Crystals of space group P4/mmm compared by Fermi velocity, volume per atom and maximum zone-centre phonon frequency without LO shift

The table below lists the Fermi velocity, volume per atom and maximum zone-centre phonon frequency without LO shift of 14 crystals of space group P4/mmm, all calculated with PW91 in SIESTA.

```
crystal	mean Fermi velocity (×10⁵ m/s)	volume per atom (Å³)	max. phonon at Γ, no LO shift (cm⁻¹)
HfCrFe2	2.12	13.188	294
TaNbC2	8.46	11.291	610
ZnCdPt2	10.72	16.067	196
TiAl2Rh	3.63	15.103	369
TaVC2	5.15	10.331	676
TiAl2Ag	4.53	16.399	325
HgSnS2	7.80	22.709	195
ZnPd	11.24	14.309	177
LiLaAg2	5.15	23.134	218
Zn2CoAg	4.68	13.796	224
Al2NiRu	5.19	12.934	378
Ta2Cu	4.52	18.017	238
LaZnPt2	6.32	19.661	178
CuIr	3.41	13.469	247
```

Looking down the maximum zone-centre phonon frequency without LO shift column, the largest value belongs to TaVC2 (676 cm⁻¹) and the smallest to ZnPd (177 cm⁻¹). A higher maximum zone-centre phonon frequency without LO shift mostly goes with a smaller volume per atom in this table, although the trend is not strict. TiAl2Ag goes against this: its maximum zone-centre phonon frequency without LO shift is higher than that of Zn2CoAg (325 cm⁻¹ against 224 cm⁻¹), yet its volume per atom is larger (16.399 Å³ against 13.796 Å³). The mean maximum zone-centre phonon frequency without LO shift is 508 cm⁻¹ among the 3 crystals that contain tantalum, compared with 255 cm⁻¹ among the rest.

PW91 usually gives volumes slightly larger than measured, and so densities slightly too low.